Using the unnamed code, the density of states near the Fermi level, surface energy and mean nearest-neighbour distance of 8 films with (110) faces that contain copper were calculated with r2SCAN. The results are set out in the table below.

| crystal | crystal structure | film | DOS within 0.2 eV of the Fermi level (states/eV per atom) | surface energy (J/m²) | mean nearest-neighbour distance (Å) |
|---|---|---|---|---|---|
| Hf2CuPt(110) | P4/mmm | 4.7 Å | 1.1 | 1.769 | 2.6538 |
| CuSe(110) | zinc blende | 3.8 Å | 1.0 | 0.464 | 2.2716 |
| YCu(110) | CsCl type | 12.1 Å | 0.7 | 1.199 | 2.8827 |
| NiCuAgSn(110) | F-43m | 4.4 Å | 0.6 | 0.941 | 2.5820 |
| TaAlCu2(110) | P4/mmm | 10.1 Å | 0.6 | 1.991 | 2.5425 |
| AlNiCu2(110) | F-43m | 4.0 Å | 0.5 | 1.741 | 2.4186 |
| ZnCuAgPt(110) | Pmm2 | 4.5 Å | 0.4 | 1.172 | 2.5980 |
| Al2NiCu(110) | P4/mmm | 10.2 Å | 0.3 | 1.477 | 2.4658 |

Of all the crystals listed, TaAlCu2(110) has the highest surface energy (1.991 J/m²) and CuSe(110) the lowest (0.464 J/m²). In this table, mean nearest-neighbour distance and surface energy show no clear relation to each other. The mean surface energy is 1.736 J/m² for the 3 crystals that contain aluminium and 1.109 J/m² for the rest of the table.